## Crystals of space group Cm that contain selenium: density, formation energy and volume per atom

We calculated the density, formation energy and volume per atom of 7 crystals of space group Cm that contain selenium. The method was PBEsol, and the program was Quantum ESPRESSO. The mean atomic mass is derived from the formula of each crystal. It is not an output of the calculations.

```
crystal     density (g/cm³)  formation energy (eV/atom)  volume per atom (Å³)  mean atomic mass (u)
Hg6Te5Se              7.877                      -0.130                 33.74                160.04
Hg2SeS                7.830                      -0.177                 27.16                128.05
GeSnSe2               6.068                      -0.336                 23.90                 87.32
Cd6Te5Se              5.786                      -0.394                 33.28                115.95
Ge6Te2Se3S            5.777                      -0.192                 22.99                 80.00
Zn6Te5Se              5.693                      -0.427                 26.96                 92.44
ScAl2InSe6            4.833                      -0.901                 23.62                 68.76
```

The volume per atom generally increases with the mean atomic mass. This holds for most, though not necessarily all, of the crystals. The trend does not hold for Hg2SeS and Cd6Te5Se. Hg2SeS has a higher mean atomic mass than Cd6Te5Se (128.05 u and 115.95 u). Its volume per atom of 27.16 Å³ is still smaller than the 33.28 Å³ of Cd6Te5Se. The volume per atom of Hg6Te5Se is the largest in this set, at 33.74 Å³. At the other end, Ge6Te2Se3S has a volume per atom of 22.99 Å³. In the series Zn6Te5Se 26.96 Å³, Cd6Te5Se 33.28 Å³, Hg6Te5Se 33.74 Å³, one element moves down its group. The volume per atom rises at each step.